A table of band gaps for crystals that contain chlorine

This table brings together 11 crystals that contain chlorine and their band gaps. The numbers come from r2SCAN+D3(BJ) calculations run in GPAW 26.7.0. The atomic positions and cell shapes were relaxed in advance, using PBE. The mean atomic mass is fixed by the formula, so it is not a calculated result like the rest.

```
crystal            structure  band gap (eV)  mean atomic mass (u)
CsMgCl3             P6_3/mmc           5.90                    53
CsGeCl3     cubic perovskite           1.21                    62
AgCl             zinc blende           1.65                    72
ZnSiCl6                  R-3           2.68                    38
ZnPbCl6                  R-3           1.04                    61
Cs2SnI5Cl               I4mm           0.68                   117
ZnGeCl6                  R-3           1.74                    44
Cs2PbCl6               Fm-3m           1.72                    76
InAgAsCl          I2_12_12_1           0.45                    83
CuAg3Cl4               P-43m           0.71                    66
Cs2SnPbCl6            P4/mmm           1.67                    80
```

On the whole, crystals with a higher mean atomic mass have a smaller band gap, though not every pair follows this. Cs2PbCl6 goes against this: its mean atomic mass is higher than that of ZnPbCl6 (76 u against 61 u), yet its band gap is larger (1.72 eV against 1.04 eV). Looking down the band gap column, the largest value belongs to CsMgCl3 (5.90 eV) and the smallest to InAgAsCl (0.45 eV).

A calculation of this kind cannot tell us whether a crystal can be made, and some of the crystals listed here exist only on paper.